**Fluorine-doped crystals that contain oxygen and their calculated change in volume per atom, distance to the site's neighbours, maximum atomic spin moment and gap between filled and empty levels**

The table below lists the change in volume per atom, distance to the site's neighbours, maximum atomic spin moment and gap between filled and empty levels of 18 fluorine-doped crystals that contain oxygen, which we calculate with r2SCAN in the unnamed code.

```
crystal    crystal structure                     defect  change in volume (%)  mean distance to neighbours (Å)  max. spin moment of an atom (μB)  gap between filled and empty levels (eV)
Nb2Cu3O8                 P-1  F-doped, cell of 26 atoms                 0.900                           2.2219                             0.667                                     0.000
CuPb2TeO6               I4/m  F-doped, cell of 50 atoms                 3.400                           2.2146                             0.653                                     0.000
AlHO2                   Pa-3  F-doped, cell of 32 atoms                 7.132                           1.5317                             0.119                                     0.727
SrRuTeO6                P312  F-doped, cell of 27 atoms                 1.018                           2.1837                             1.147                                     0.338
Ta2VO6              P4_2/mnm  F-doped, cell of 36 atoms                 0.427                           2.1940                             2.236                                     0.280
LiLa2FeO6                R-3  F-doped, cell of 40 atoms                 0.205                           1.9952                             2.402                                     0.000
YScSiO5                   C2  F-doped, cell of 32 atoms                 1.560                           1.6765                             0.271                                     0.416
CaCO3                   R-3c  F-doped, cell of 40 atoms                 0.323                           1.5284                             0.274                                     1.100
CaSeO4                I4_1/a  F-doped, cell of 24 atoms                 2.090                           2.2067                             0.171                                     1.032
Ni2SiO4               spinel  F-doped, cell of 28 atoms                 2.056                           1.5953                             1.696                                     0.903
Ba2LaRuO6                P-1  F-doped, cell of 40 atoms                 0.368                           2.1347                             1.726                                     0.000
ZnCr2O4             I4_1/amd  F-doped, cell of 28 atoms                 1.677                           2.1476                             2.685                                     0.000
SnP2O7                   P-1  F-doped, cell of 40 atoms                 2.064                           1.5405                             0.142                                     1.052
BaO2                    Pnma  F-doped, cell of 24 atoms                 7.844                           2.5512                             0.282                                     0.163
Mg2V2O7                 C2/m  F-doped, cell of 33 atoms                 0.589                           1.9576                             0.706                                     0.610
CrIn2TeO8               Cmmm  F-doped, cell of 24 atoms                 0.905                           2.0130                             2.477                                     0.266
Li2PdO2                 Immm  F-doped, cell of 45 atoms                 0.935                           2.0739                             0.284                                     0.471
ThO2                fluorite  F-doped, cell of 24 atoms                 0.671                           2.5029                             0.044                                     0.000
```

A close match in gap between filled and empty levels, 1.032 eV for F-doped CaSeO4 and 1.052 eV for F-doped SnP2O7, comes here with a clear gap in distance to the site's neighbours, 2.2067 Å against 1.5405 Å. The table shows a general tendency for the distance to the site's neighbours to decrease as the gap between filled and empty levels increases, although not in every case. F-doped CaSeO4 and F-doped LiLa2FeO6 go against this tendency: F-doped CaSeO4 has the larger gap between filled and empty levels (1.032 eV against 0.000 eV), yet its distance to the site's neighbours is larger (2.2067 Å against 1.9952 Å).